**Values of formation energy, c-axis product of resistivity and mean free path and volume per atom for crystals that contain calcium**

We calculated formation energy, c-axis product of resistivity and mean free path and volume per atom for 14 crystals that contain calcium. The method was r2SCAN and the program was the unnamed code. The results are collected in the table below. The mean atomic mass follows from the formula alone. No calculation of the crystal is needed for it.

```
crystal,formation energy (eV/atom),c-axis product of resistivity and mean free path (×10⁻¹⁶ Ω m²),mean atomic mass (u),volume per atom (Å³)
Ca2N (R-3m),-0.8983,326.1,31.39,23.9
CaSi2 (R-3m),-0.4304,48.1,32.08,22.4
CaAl2Ga2 (P-3m1),-0.2325,27.6,46.70,22.4
CaSi2 (CdI2 type),-0.4122,59.7,32.08,21.4
CaAg2Ge2 (I4/mmm),-0.3209,12.0,80.22,20.4
CaZn3Ga (I4mm),-0.3317,10.4,61.19,18.7
CaPt5 (P6/mmm),-0.5908,8.6,169.25,18.1
CaPd5 (P6/mmm),-0.3810,6.6,95.36,17.9
CaCu2Ge2 (I4/mmm),-0.4145,9.7,62.49,17.2
CaNi2Ge2 (I4/mmm),-0.5593,11.7,60.54,16.4
CaGaN (P4/nmm),-0.8594,105.8,41.27,15.9
CaNi2Si2 (I4/mmm),-0.6537,11.3,42.73,15.1
CaNi2P2 (I4/mmm),-0.9275,10.2,43.88,14.1
CaCuO2 (P4/mmm),-1.9949,958.7,33.91,11.6
```

The c-axis product of resistivity and mean free path and the mean atomic mass tend to move in opposite directions. A crystal with a larger c-axis product of resistivity and mean free path usually has a lower mean atomic mass. CaAg2Ge2 and CaNi2P2 go against this tendency. CaAg2Ge2 has the larger c-axis product of resistivity and mean free path of the two (12.0 ×10⁻¹⁶ Ω m² and 10.2 ×10⁻¹⁶ Ω m²), but its mean atomic mass of 80.22 u is higher than that of CaNi2P2, which is 43.88 u. For the c-axis product of resistivity and mean free path, the two ends of the range are CaCuO2 and CaPd5. CaCuO2 sits at the top with 958.7 ×10⁻¹⁶ Ω m², and CaPd5 sits at the bottom with 6.6 ×10⁻¹⁶ Ω m².